This table contains density of states near the Fermi level and mean nearest-neighbour distance of 15 crystals that contain oxygen. The values come from WC calculations run in SIESTA. The mean atomic mass is not a calculated result. It follows from the chemical formula.

<table>
<tr><th>crystal</th><th>mean atomic mass (u)</th><th>DOS within 0.2 eV of the Fermi level (states/eV per atom)</th><th>mean nearest-neighbour distance (Å)</th></tr>
<tr><td>Nb4P2O (P-6m2)</td><td>64</td><td>0.48</td><td>2.264</td></tr>
<tr><td>Na2TiCrO6 (P4/mmm)</td><td>24</td><td>0.24</td><td>1.996</td></tr>
<tr><td>Pb2SO (Pmma)</td><td>116</td><td>0.05</td><td>2.695</td></tr>
<tr><td>NiO (rock salt)</td><td>37</td><td>0.68</td><td>2.070</td></tr>
<tr><td>MoSnO4F2 (Pmmm)</td><td>40</td><td>0.24</td><td>1.914</td></tr>
<tr><td>Ca2LiRuO6 (I4/m)</td><td>28</td><td>0.45</td><td>1.997</td></tr>
<tr><td>AlAg3O3 (R32)</td><td>57</td><td>0.50</td><td>1.916</td></tr>
<tr><td>CaCuSO (Cmcm)</td><td>38</td><td>0.59</td><td>2.163</td></tr>
<tr><td>CrO2 (P4_2/mnm)</td><td>28</td><td>0.22</td><td>1.884</td></tr>
<tr><td>Mo6O (P-31m)</td><td>85</td><td>0.90</td><td>2.126</td></tr>
<tr><td>WO2 (rutile)</td><td>72</td><td>0.29</td><td>1.970</td></tr>
<tr><td>CuO (P4_2/mmc)</td><td>40</td><td>0.53</td><td>1.934</td></tr>
<tr><td>Nb4N2O (P-6m2)</td><td>59</td><td>0.55</td><td>2.137</td></tr>
<tr><td>NbPb2BiO6 (P4/mmm)</td><td>81</td><td>0.19</td><td>2.233</td></tr>
<tr><td>Ba2NbSnO6 (I4/m)</td><td>58</td><td>0.19</td><td>2.173</td></tr>
</table>

In this table, density of states near the Fermi level and mean nearest-neighbour distance appear unrelated. The highest density of states near the Fermi level in the table belongs to Mo6O (0.90 states/eV per atom), the lowest to Pb2SO (0.05 states/eV per atom).